**Computed distance to the site's neighbours and density of states near the Fermi level for a set of point defects in crystals that contain copper**

For 9 point defects in crystals that contain copper, the distance to the site's neighbours and density of states near the Fermi level were calculated with PBEsol. The program used was the unnamed code. The table below shows the results.

<table>
<tr><th>crystal</th><th>crystal structure</th><th>defect</th><th>mean distance to neighbours (Å)</th><th>DOS within 0.4 eV of the Fermi level (states/eV per atom)</th></tr>
<tr><td>Ni2CuAu3Sn2</td><td>Amm2</td><td>Ag-doped, cell of 32 atoms</td><td>2.787</td><td>0.516</td></tr>
<tr><td>Al6Cu3IrRu4</td><td>Amm2</td><td>16.7% Ga</td><td>2.756</td><td>0.505</td></tr>
<tr><td>CuSn2Sb3</td><td>Cc</td><td>Ge-doped, cell of 36 atoms</td><td>2.704</td><td>0.182</td></tr>
<tr><td>Co2CuAg</td><td>P-6m2</td><td>25% Au</td><td>2.704</td><td>0.929</td></tr>
<tr><td>AlCuPt2</td><td>P4/mmm</td><td>Ni-doped, cell of 32 atoms</td><td>2.672</td><td>0.313</td></tr>
<tr><td>CoCuGe2</td><td>Pmn2_1</td><td>12.5% Pd</td><td>2.645</td><td>0.423</td></tr>
<tr><td>CuAsS</td><td>Pnma</td><td>Br-doped, cell of 24 atoms</td><td>2.600</td><td>0.190</td></tr>
<tr><td>Co4Cu3</td><td>P3m1</td><td>12.5% Ni</td><td>2.473</td><td>0.781</td></tr>
<tr><td>Cu3AsSe4</td><td>I-42m</td><td>N-doped, cell of 32 atoms</td><td>1.904</td><td>0.413</td></tr>
</table>

In this table, the density of states near the Fermi level and the distance to the site's neighbours show no clear relation. Among these crystals, the distance to the site's neighbours ranges from 1.904 Å for N-doped Cu3AsSe4 to 2.787 Å for Ag-doped Ni2CuAu3Sn2.